**Crystals with the cubic perovskite structure: band gap and lattice parameter a**

In the following table, 8 crystals with the cubic perovskite structure are compared by their band gap and lattice parameter a. These values come from calculations with PBE+rVV10L in VASP 6.6.1. Unlike the other columns, the mean atomic mass was not calculated in the runs but simply worked out from the formula.

| crystal | band gap (eV) | a (Å) | mean atomic mass (u) |
|---|---|---|---|
| SrTiO3 | 1.78 | 3.931 | 36.70 |
| RbVF3 | 1.70 | 4.195 | 38.68 |
| PbTiO3 | 1.60 | 3.948 | 60.61 |
| BaSnO3 | 0.46 | 4.171 | 60.81 |
| PbZrO3 | 2.31 | 4.173 | 69.28 |
| InWO3 | 0.00 | 4.000 | 69.33 |
| SnPbO3 | 1.15 | 4.109 | 74.78 |
| HfPbO3 | 2.40 | 4.139 | 86.74 |

Comparing the band gap with the lattice parameter a does not show a clear pattern in this table. Taking only the 4 crystals that contain lead, the mean band gap comes out as 1.86 eV, compared with 0.98 eV for the remaining ones. Looking at the band gap, the two ends of the range are HfPbO3 with 2.40 eV and InWO3 with 0.00 eV.